# Films that contain oxygen: ionisation energy, band gap and electron affinity

CP2K calculations at the PBE level gave the ionisation energy, band gap and electron affinity of the 10 films that contain oxygen listed here. Geometries were relaxed with PBEsol in a preceding step.

| crystal | crystal structure | film | ionisation energy (eV) | band gap (eV) | electron affinity (eV) |
|---|---|---|---|---|---|
| Mg3Zn2HgO6(100) | C2 | 4.9 Å | 5.80 | 1.466 | 4.34 |
| KLaC2O6(010) | C2/m | 10.1 Å | 6.12 | 3.873 | 2.25 |
| Sc2O3(0001) | P-3m1 | 11.1 Å | 7.06 | 3.873 | 3.19 |
| CaAlInO4(11-20) | R3m | 8.5 Å | 4.87 | 1.960 | 2.91 |
| HfGeO4(100) | Cmmm | 13.0 Å | 8.00 | 1.098 | 6.90 |
| Y2Si2O7(110) | C2/m | 5.4 Å | 6.11 | 3.794 | 2.32 |
| ZnWO4(001) | P2/c | 7.4 Å | 7.59 | 2.135 | 5.45 |
| TiZnO3(11-20) | R-3 | 7.6 Å | 6.95 | 2.979 | 3.97 |
| Zn2SiO4(010) | Pbam | 9.4 Å | 5.71 | 2.070 | 3.64 |
| Zn2Te3O8(001) | C2/c | 11.5 Å | 5.79 | 3.258 | 2.53 |

HfGeO4(100) has the largest electron affinity in the table (6.90 eV), and KLaC2O6(010) has the smallest (2.25 eV). Electron affinity and band gap mostly move in opposite directions here. One exception: TiZnO3(11-20) has a larger electron affinity than CaAlInO4(11-20) (3.97 eV against 2.91 eV), while its band gap is larger (2.979 eV against 1.960 eV).